**Elastic constant C12, elastic constant C44, elastic constant C13 and volume per atom of crystals that contain indium**

This table contains 11 crystals that contain indium. Their elastic constant C12, elastic constant C44, elastic constant C13 and volume per atom were computed with PET-MAD-S 1.6 in UPET 0.3.1.

\begin{tabular}{lrrrrr}
\hline
crystal & structure & C12 (GPa) & C44 (GPa) & C13 (GPa) & volume per atom (Å³) \\
\hline
InBAsP & P-4m2 & 55.75 & 56.8 & 67.1 & 18.932 \\
AlIn2P3 & I-4m2 & 30.34 & 48.2 & 53.6 & 23.856 \\
AlInS3 & R3c & 69.86 & 35.2 & 49.9 & 19.520 \\
InCuAuSn & P3m1 & 79.69 & 33.1 & 59.4 & 20.474 \\
AlIn2Sb3 & I-4m2 & 20.62 & 30.1 & 35.6 & 33.037 \\
ScAlIn4As2N4 & P3m1 & 76.65 & 28.4 & 77.8 & 18.030 \\
GaIn5P6 & P3m1 & 49.55 & 27.4 & 34.4 & 24.807 \\
Al2InBSb4 & P3m1 & 33.63 & 24.7 & 29.6 & 27.878 \\
InP & wurtzite & 49.77 & 24.5 & 35.7 & 25.718 \\
AlInSbAs & P3m1 & 39.98 & 19.4 & 26.7 & 28.916 \\
Lu2GaInSe6 & P-3m1 & 77.15 & 16.4 & 31.5 & 27.749 \\
\hline
\end{tabular}

- A higher elastic constant C13 is in general accompanied by a higher elastic constant C44.
- The tendency is not followed by ScAlIn4As2N4 and AlIn2P3. Although the elastic constant C13 of ScAlIn4As2N4 is higher (77.8 GPa against 53.6 GPa), its elastic constant C44 is lower than that of AlIn2P3 (28.4 GPa against 48.2 GPa).
- Values of elastic constant C44 extend from 16.4 GPa, calculated for Lu2GaInSe6, up to 56.8 GPa, calculated for InBAsP.
- The mean elastic constant C44 is 39.2 GPa among the 4 crystals that contain phosphorus and 26.8 GPa among the others.